The table lists the maximum gap near the Fermi level and maximum atomic spin moment of 8 point defects in crystals that contain silver, calculated with r2SCAN in the unnamed plane-wave code. The crystal structures come from an earlier relaxation with PBE.

```json
[
  {"crystal": "AgHF2", "crystal structure": "R-3m", "defect": "O-doped, cell of 32 atoms", "max. gap near the Fermi level (eV)": 1.733, "max. spin moment of an atom (μB)": 0.18},
  {"crystal": "AgBiP2S6", "crystal structure": "–", "defect": "Pb-doped, sheet, cell of 30 atoms", "max. gap near the Fermi level (eV)": 1.036, "max. spin moment of an atom (μB)": 0.07},
  {"crystal": "FeAgC2O6", "crystal structure": "R-3", "defect": "O vacancy, cell of 29 atoms", "max. gap near the Fermi level (eV)": 1.053, "max. spin moment of an atom (μB)": 3.58},
  {"crystal": "LiAgCl2", "crystal structure": "Pmn2_1", "defect": "Cl interstitial, +0.5% biaxial strain in the (001) plane, cell of 33 atoms", "max. gap near the Fermi level (eV)": 2.596, "max. spin moment of an atom (μB)": 0.23},
  {"crystal": "ScAgO2", "crystal structure": "P6_3/mmc", "defect": "Ag-on-Sc antisite, cell of 32 atoms", "max. gap near the Fermi level (eV)": 1.406, "max. spin moment of an atom (μB)": 0.66},
  {"crystal": "FeAgMo2O8", "crystal structure": "P2", "defect": "Cu interstitial, cell of 25 atoms", "max. gap near the Fermi level (eV)": 0.342, "max. spin moment of an atom (μB)": 3.67},
  {"crystal": "CuAg3I4", "crystal structure": "P-43m", "defect": "H interstitial, cell of 33 atoms", "max. gap near the Fermi level (eV)": 1.351, "max. spin moment of an atom (μB)": 0.14},
  {"crystal": "Ba2NaCu2AgO4", "crystal structure": "P-1", "defect": "Ag-on-Ba antisite, cell of 30 atoms", "max. gap near the Fermi level (eV)": 1.675, "max. spin moment of an atom (μB)": 0.18}
]
```

- The Cl interstitial in LiAgCl2 tops the table in maximum gap near the Fermi level with 2.596 eV. The Cu interstitial in FeAgMo2O8 sits at the bottom with 0.342 eV.
- The maximum atomic spin moment gives no useful indication of the maximum gap near the Fermi level here.
- The 4 crystals that contain oxygen have a mean maximum gap near the Fermi level of 1.119 eV, the others 1.679 eV.